For 15 point defects in crystals that contain chlorine, we calculated the distance to the site's neighbours, change in volume per atom and gap between filled and empty levels with r2SCAN, using VASP 6.6.1. The results are collected in the table below.

| crystal | crystal structure | defect | mean distance to neighbours (Å) | change in volume (%) | gap between filled and empty levels (eV) |
|---|---|---|---|---|---|
| LaTeCl | P4/nmm | 12.5% Ba | 3.3371 | 1.8 | 0.0 |
| AcCl3 | P6_3/m | 16.7% Sr | 3.0600 | -0.2 | 0.0 |
| CoH4Cl2O2 | C2/m | 25% Te | 2.3014 | 9.2 | 0.0 |
| AgCl | rock salt | 12.5% Mg | 2.5339 | 2.0 | 0.0 |
| NaAgCl2 | P3m1 | 11.1% Cd | 2.9384 | 1.4 | 0.1 |
| TlCl | Cmcm | Se-doped, cell of 24 atoms | 3.1234 | -0.2 | 0.2 |
| CaH2CClO3 | C2/m | La-doped, cell of 32 atoms | 2.5116 | 2.5 | 0.5 |
| CsNiCl3 | P6_3/mmc | 16.7% Cu | 2.4442 | 0.4 | 0.8 |
| CsClO3 | P2_1/m | 12.5% Se | 1.6657 | 0.7 | 1.3 |
| K2BrCl | R-3m | O-doped, cell of 28 atoms | 2.9931 | -2.2 | 2.0 |
| Cs3P2Cl9 | P-3m1 | As-doped, cell of 28 atoms | 2.3861 | 0.9 | 2.4 |
| PbClF | P4/nmm | I-doped, cell of 24 atoms | 3.4460 | 4.2 | 3.4 |
| BaCl2 | fluorite | Ca-doped, cell of 24 atoms | 3.0071 | -3.0 | 5.6 |
| KNa4Cl5 | R-3m | Li-doped, cell of 30 atoms | 2.7038 | -1.6 | 5.9 |
| CsMgCl3 | P6_3/mmc | Br-doped, cell of 30 atoms | 2.6654 | 1.1 | 5.9 |

Of all entries, I-doped PbClF shows the largest distance to the site's neighbours and CsClO3 with 12.5% Se the smallest, at 3.4460 Å and 1.6657 Å respectively. Within this table, the change in volume per atom and the distance to the site's neighbours show no clear relation. Taking only the 3 crystals that contain oxygen, the mean distance to the site's neighbours comes to 2.1596 Å. Over all other entries it is 2.8865 Å.